## Computed Fermi velocity, formation energy and density of crystals that contain titanium

The following values are calculated, not measured: Fermi velocity, formation energy and density for 14 crystals that contain titanium, obtained with r2SCAN+rVV10 in VASP.

```
crystal   structure  mean Fermi velocity (×10⁵ m/s)  formation energy (eV/atom)  density (g/cm³)
TiW2         I4/mmm                            4.37                      -0.032           14.475
TiAs      rock salt                            4.56                      -0.982            5.918
TiWGe           R3m                            3.28                       0.181           10.629
Ti3Au    Cu3Au type                            1.95                      -0.268            8.553
TiNbAl2     Heusler                            3.67                      -0.195            4.969
TiNbMo2     Heusler                            5.14                      -0.068            8.520
TiPt3    Cu3Au type                            2.83                      -0.922           17.517
TiMo2        I4/mmm                            4.90                      -0.152            8.476
TiTaSi2      P4/mmm                            4.59                      -0.285            7.122
TiTaRu2      P4/mmm                            3.37                      -0.606           11.941
Ti3Cu    Cu3Au type                            1.62                       0.036            5.581
TiW3           P2/m                            4.23                      -0.047           15.893
TiTaAl2        Pmmm                            4.66                      -0.374            7.249
TiNbSi2     Heusler                            3.68                      -0.204            5.368
```

In this set of crystals, the Fermi velocity and the density do not appear to be related in any clear way. Ti3Cu shows the lowest Fermi velocity (1.62 ×10⁵ m/s), and TiNbMo2 the highest (5.14 ×10⁵ m/s).